Maximum atomic spin moment and maximum gap near the Fermi level in a set of point defects in crystals that contain carbon

Below are the maximum atomic spin moment and maximum gap near the Fermi level of 7 point defects in crystals that contain carbon. All values were calculated with PBE in VASP 6.6.1.

| crystal | crystal structure | defect | max. spin moment of an atom (μB) | max. gap near the Fermi level (eV) |
|---|---|---|---|---|
| MgC2 | I4/mmm | B-doped, cell of 24 atoms | 0.32 | 0.41 |
| TiSiC2 | P3m1 | N-doped, cell of 36 atoms | 0.11 | 0.62 |
| HfSiC2 | Cm | Nb-doped, −1.5% biaxial strain in the (11-20) plane, cell of 32 atoms | 0.15 | 0.69 |
| Ti2Si3C5 | P3m1 | Ta-doped, cell of 30 atoms | 0.15 | 0.81 |
| TiSi5C6 | P3m1 | Sc-doped, cell of 48 atoms | 0.17 | 1.11 |
| C | diamond | H interstitial, cell of 33 atoms | 0.28 | 1.17 |
| Ca2SiCO6 | R32 | 25% Na | 0.17 | 3.73 |

Comparing the maximum gap near the Fermi level with the maximum atomic spin moment across the table reveals no clear pattern. The largest maximum gap near the Fermi level belongs to Ca2SiCO6 with 25% Na, at 3.73 eV, while B-doped MgC2 has the smallest, at 0.41 eV.